r2SCAN calculations in VASP supplied the work function and mean nearest-neighbour distance of the 17 films with (100) faces that contain aluminium in the following table.

| crystal | crystal structure | film | work function (eV) | mean nearest-neighbour distance (Å) |
|---|---|---|---|---|
| Hf2Al3(100) | Fdd2 | 7.1 Å | 3.966 | 2.710 |
| ZrAl3(100) | I4/mmm | 4.0 Å | 3.914 | 2.705 |
| Sr2AlPd2(100) | Fdd2 | 5.1 Å | 2.782 | 2.700 |
| NbAl3(100) | I4/mmm | 3.8 Å | 4.215 | 2.644 |
| Al6CuRu2(100) | C2/m | 16.7 Å | 3.990 | 2.565 |
| Al2Ru(100) | I4/mmm | 12.5 Å | 4.283 | 2.558 |
| Sc2AlSi2(100) | P4/mbm | 9.8 Å | 3.513 | 2.555 |
| AlCu3(100) | Pmmn | 6.3 Å | 4.830 | 2.546 |
| Al2Ni(100) | C2/m | 6.4 Å | 4.582 | 2.535 |
| Al4CuRu(100) | I422 | 8.9 Å | 4.396 | 2.507 |
| Al3Cu3Ru4(100) | C2/m | 14.5 Å | 4.023 | 2.506 |
| Al3Ni2Ru(100) | Cmmm | 8.1 Å | 4.910 | 2.465 |
| Al2Cu(100) | I4/mcm | 9.0 Å | 4.248 | 2.464 |
| AlNi(100) | C2/m | 16.0 Å | 4.524 | 2.428 |
| ZnAl4Ni(100) | I422 | 9.1 Å | 4.226 | 2.416 |
| Al2CoNi(100) | P2_1 | 9.1 Å | 4.608 | 2.368 |
| Sc2AlIn2N5(100) | C2/m | 13.7 Å | 5.180 | 2.139 |

On the whole, the work function is smaller where the mean nearest-neighbour distance is larger. A departure from this is found for AlCu3(100) and ZnAl4Ni(100). Although the mean nearest-neighbour distance of AlCu3(100) is larger (2.546 Å versus 2.416 Å), its work function is larger (4.830 eV versus 4.226 eV).